### Computed maximum atomic spin moments for crystals that contain cobalt

Below are 12 crystals that contain cobalt. The maximum atomic spin moments in the table come from PW91 calculations run in FLEUR. All geometries come from an earlier relaxation with PBEsol. Unlike the other columns, the mean atomic mass comes from the formula, not from the calculations.

```
crystal              max. spin moment of an atom (μB)  mean atomic mass (u)
Al2Co3Au3 (Fmmm)                                 1.20                   103
CoNi2Mo2 (I4mm)                                  1.16                    74
Fe2Co2NiPd (P3m1)                                2.64                    66
Mn3GaCo3Ge (P4mm)                                2.18                    60
Co2Cu (P-3m1)                                    1.64                    60
Fe2Co2Ni7Cu (P-4m2)                              2.66                    59
FeCoNi6 (P4/mmm)                                 2.82                    58
MnCoNi6 (P4/mmm)                                 3.19                    58
FeCo (CsCl type)                                 2.74                    57
Fe5Co3Ni2 (Cmmm)                                 2.54                    57
CoNiB (Ima2)                                     0.39                    43
Fe2CoO4 (spinel)                                 2.19                    34
```

Sorting by mean atomic mass does not put the maximum atomic spin moment in any recognizable order. The mean maximum atomic spin moment is 2.60 μB among the 6 crystals that contain iron and 1.63 μB among the others.